Listed below are 6 crystals that contain copper with their effective electron mass, heat capacity at 300 K and transverse speed of sound. The values were calculated in VASP at the PBEsol level.

| crystal | structure | electron mass (mₑ) | isobaric heat capacity at 300 K (J/(K·mol of atoms)) | transverse speed of sound (km/s) |
|---|---|---|---|---|
| CuBr | zinc blende | 0.1 | 24.4 | 1.522 |
| AlGaCu2Se4 | I-4 | 0.1 | 23.4 | 2.400 |
| CuBSe2 | I-42d | 0.4 | 21.4 | 3.005 |
| GaIn2Cu3O6 | C2/m | 0.5 | 20.0 | 2.629 |
| CuScO2 | R-3m | 0.7 | 19.7 | 3.162 |
| CuBS2 | I-42d | 0.4 | 19.6 | 4.018 |

The transverse speed of sound ranged from 1.522 km/s for CuBr to 4.018 km/s for CuBS2. Where the heat capacity at 300 K was higher, the transverse speed of sound was usually lower. The tendency did not hold for CuBSe2 and GaIn2Cu3O6. CuBSe2 had a heat capacity at 300 K of 21.4 J/(K·mol of atoms) and a transverse speed of sound of 3.005 km/s, while GaIn2Cu3O6 had 20.0 J/(K·mol of atoms) and 2.629 km/s, so the higher heat capacity at 300 K came with the higher transverse speed of sound.